# Computed lattice parameter a and Young's modulus for a set of crystals of space group R3 that contain platinum

We calculated the lattice parameter a and Young's modulus of 8 crystals of space group R3 that contain platinum with SevenNet-l3i5, using SevenNet 0.13.0, and collect the results in the table below.

| crystal | a (Å) | Young's modulus (GPa) |
|---|---|---|
| Pt4Bi7Sb | 9.5205 | 40.5 |
| Ti2Al9NiPt3 | 7.3960 | 84.2 |
| Ta3Nb3AlPt | 7.3661 | 130.1 |
| TiAl9Ni2Pt3 | 7.3088 | 102.2 |
| Nb3AlPtW3 | 7.2118 | 181.9 |
| Nb3AlPtMo3 | 7.2055 | 190.1 |
| Co3PtSi3Ge | 6.4446 | 127.1 |
| Co3PtSi4 | 6.3996 | 135.3 |

The lattice parameter a ranges from 6.3996 Å for Co3PtSi4 to 9.5205 Å for Pt4Bi7Sb. In general, the lattice parameter a decreases as the Young's modulus increases, so that a higher Young's modulus mostly goes with a smaller lattice parameter a. Comparing Nb3AlPtW3 and Co3PtSi3Ge shows a deviation from this behaviour, since Nb3AlPtW3 combines a higher Young's modulus (181.9 GPa against 127.1 GPa) with a lattice parameter a that is larger (7.2118 Å against 6.4446 Å).